**Crystals that contain selenium: calculated effective hole mass, band gap, density and effective electron mass**

The effective hole mass, band gap, density and effective electron mass of 13 crystals that contain selenium were obtained from PBEsol calculations performed with VASP and are collected in the table.

| crystal | structure | hole mass (mₑ) | band gap (eV) | density (g/cm³) | electron mass (mₑ) |
|---|---|---|---|---|---|
| Pb3TeSe2 | P-6m2 | 0.23 | 0.7 | 6.755 | 0.2 |
| MgZn3Cd3Se7 | R3m | 0.24 | 0.8 | 5.194 | 0.1 |
| Sr4SeO3 | Pm-3m | 0.64 | 2.4 | 4.744 | 0.4 |
| Be5CdSe6 | P3m1 | 0.52 | 1.4 | 4.709 | 0.3 |
| Be3Cd3Se5S | P3m1 | 0.43 | 1.1 | 5.042 | 0.2 |
| Zn6Cd2Se3S5 | P3m1 | 0.37 | 0.8 | 4.850 | 0.1 |
| Na6AsPSe4S4 | P1 | 0.83 | 1.0 | 3.163 | 0.5 |
| Zn6Cd2TeSeS6 | Pm | 0.30 | 0.6 | 4.788 | 0.1 |
| La2CuAgSe4 | Pma2 | 0.75 | 1.0 | 6.769 | 0.4 |
| Al2AgAsSe2 | I-4m2 | 0.28 | 0.8 | 4.598 | 0.1 |
| Zn6Te2Se3S | C2 | 0.23 | 1.1 | 5.380 | 0.1 |
| Li2Ga2TeSe3 | C2 | 0.40 | 2.0 | 4.390 | 0.2 |
| Mg3Zn3Se4S2 | P-4m2 | 0.44 | 1.9 | 3.895 | 0.2 |

A larger effective electron mass is, in most cases, accompanied by a larger effective hole mass. Not every pair fits. For Pb3TeSe2 the effective electron mass is 0.2 mₑ and the effective hole mass is 0.23 mₑ. For Zn6Cd2Se3S5 they are 0.1 mₑ and 0.37 mₑ. The effective hole mass of Pb3TeSe2 is smaller, although its effective electron mass is larger. When the crystals are divided according to whether they contain tellurium, mean effective hole masses of 0.29 mₑ (for the 4 that do) and 0.50 mₑ (for the others) are found.